Listed below are the densities of states near the Fermi level of 8 crystals that contain sulfur. The numbers come from calculations with r2SCAN as the method and the unnamed code as the code. Before these calculations, the crystal structures had been relaxed with PBE. The mean atomic mass in the table is not a calculated result but follows directly from the formula.

| crystal | structure | DOS within 0.2 eV of the Fermi level (states/eV per atom) | mean atomic mass (u) |
|---|---|---|---|
| Zr2TiS6 | Immm | 0.32 | 47.0 |
| KGdRu2S6 | P4/mmm | 0.74 | 59.1 |
| Nb4PC2S | P-6m2 | 0.40 | 57.3 |
| MgCu2SnS4 | P-3m1 | 0.61 | 49.8 |
| Cu2SeS | P-6m2 | 0.72 | 59.5 |
| Ta3S4 | C2/m | 0.40 | 95.9 |
| NaY2ScS4 | C2/m | 0.34 | 46.7 |
| Mg2ZrVS6 | R3 | 0.39 | 38.3 |

Of all crystals in the table, KGdRu2S6 has the highest density of states near the Fermi level, at 0.74 states/eV per atom, and Zr2TiS6 the lowest, at 0.32 states/eV per atom. The density of states near the Fermi level and the mean atomic mass move mostly in the same direction: a higher density of states near the Fermi level usually goes with a higher mean atomic mass. The tendency does not hold for KGdRu2S6 compared with Ta3S4. With 0.74 states/eV per atom its density of states near the Fermi level is higher than the 0.40 states/eV per atom of Ta3S4, while its mean atomic mass of 59.1 u is lower than 95.9 u. Another case of this kind involves Mg2ZrVS6 and Zr2TiS6. Although Mg2ZrVS6 has the higher density of states near the Fermi level of the two, 0.39 states/eV per atom compared with 0.32 states/eV per atom, its mean atomic mass of 38.3 u is lower than the value of 47.0 u found for Zr2TiS6.